Crystals that contain chlorine: band gaps

This table gives the band gaps of 12 crystals that contain chlorine as calculated with LDA in the unnamed plane-wave code. No calculation enters the mean atomic mass, which follows from the composition given by each formula.

| crystal | structure | band gap (eV) | mean atomic mass (u) |
|---|---|---|---|
| AgCl | CsCl type | 0.37 | 71.66 |
| PdCl2 | Pnnm | 0.54 | 59.11 |
| RbCl | P4/mmm | 1.38 | 60.46 |
| BiCl3 | Pnma | 2.85 | 78.83 |
| HfCl4 | P2/c | 3.66 | 64.06 |
| ZnCl2 | I-42d | 3.83 | 45.43 |
| KCl | zinc blende | 4.63 | 37.27 |
| CsCl | rock salt | 4.73 | 84.18 |
| HCl | Imm2 | 4.80 | 18.23 |
| CaCl2 | P4_2/mnm | 5.06 | 36.99 |
| MgCl2 | R-3m | 5.36 | 31.74 |
| AlOCl | Pmmn | 5.77 | 26.14 |

The band gap spans from 0.37 eV for AgCl to 5.77 eV for AlOCl. Crystals with a higher mean atomic mass tend to have a smaller band gap. The mean atomic mass of CsCl is higher than that of PdCl2, 84.18 u compared with 59.11 u, and still its band gap is larger: 4.73 eV for CsCl, 0.54 eV for PdCl2.

As is usual for LDA, the calculated band gaps are likely to be smaller than measured ones.